Using the unnamed code at the r2SCAN+SOC level, I obtained the lattice parameter a and density of states near the Fermi level for 9 crystals of the CdI2 type, as tabulated below. The mean atomic mass in the table is not a result of the calculations but follows directly from each formula.

```
crystal	a (Å)	DOS within 0.2 eV of the Fermi level (states/eV per atom)	mean atomic mass (u)
Ti2N	2.9912	0.96	36.58
Zr2N	3.2889	0.90	65.48
Ti2C	3.0592	0.70	35.91
Hf2N	3.2237	0.68	123.66
Hf2C	3.2768	0.63	123.00
Zr2C	3.3308	0.61	64.82
W2C	3.0472	0.46	126.56
Zr2S	3.5282	0.35	71.50
Ta2C	3.1085	0.20	124.64
```

I observe a tendency for the density of states near the Fermi level to decrease as the mean atomic mass increases, with some exceptions. An exception: Hf2N has a higher mean atomic mass than Zr2C (123.66 u against 64.82 u), yet its density of states near the Fermi level of 0.68 states/eV per atom is higher than the 0.61 states/eV per atom of Zr2C.

I find the highest density of states near the Fermi level for Ti2N and the lowest for Ta2C, at 0.96 states/eV per atom and 0.20 states/eV per atom respectively. A nearly identical mean atomic mass (123.00 u for Hf2C, 124.64 u for Ta2C) does not imply a similar density of states near the Fermi level: the values are 0.63 states/eV per atom and 0.20 states/eV per atom.